### A table of electron affinity, ionisation energy and minimum direct gap for films with (100) faces

For 11 films with (100) faces, the electron affinity, ionisation energy and minimum direct gap were calculated with HSE06@PBE using GPAW, and the results are collected in the following table. All calculations start from structures relaxed earlier with r2SCAN.

| crystal | crystal structure | film | electron affinity (eV) | ionisation energy (eV) | minimum direct gap (eV) |
|---|---|---|---|---|---|
| SiO2(100) | rutile | 6.3 Å | 3.384 | 10.08 | 6.727 |
| GeO2(100) | rutile | 8.9 Å | 5.755 | 9.79 | 4.037 |
| MgZn2Te3(100) | Imm2 | 4.4 Å | 2.705 | 6.08 | 3.375 |
| ZnCd2SeS2(100) | I-4m2 | 8.1 Å | 3.956 | 6.35 | 2.394 |
| LaHS(100) | P4/nmm | 8.1 Å | 2.318 | 4.56 | 2.245 |
| SiGe2(100) | C2/m | 5.9 Å, H-capped | 2.772 | 4.88 | 2.113 |
| InTlS2(100) | I4/mcm | 7.7 Å | 4.608 | 6.60 | 1.996 |
| Cs2PdI6(100) | I4/mmm | 4.6 Å | 4.603 | 6.37 | 1.770 |
| Pb2SeS(100) | P4/nmm | 8.5 Å | 3.228 | 4.93 | 1.748 |
| GaAlAs2(100) | Pmn2_1 | 12.2 Å | 3.894 | 5.52 | 1.642 |
| Si3Sn(100) | P2/m | 22.8 Å, H-capped | 3.704 | 4.58 | 0.927 |

Among these crystals, the largest electron affinity belongs to GeO2(100) (5.755 eV) and the smallest electron affinity to LaHS(100) (2.318 eV). In most cases, a crystal with a larger electron affinity also has a higher ionisation energy. An exception to the tendency is found in Si3Sn(100) and MgZn2Te3(100), where the electron affinity is larger for Si3Sn(100) (3.704 eV versus 2.705 eV) while the ionisation energy of Si3Sn(100) is lower (4.58 eV versus 6.08 eV).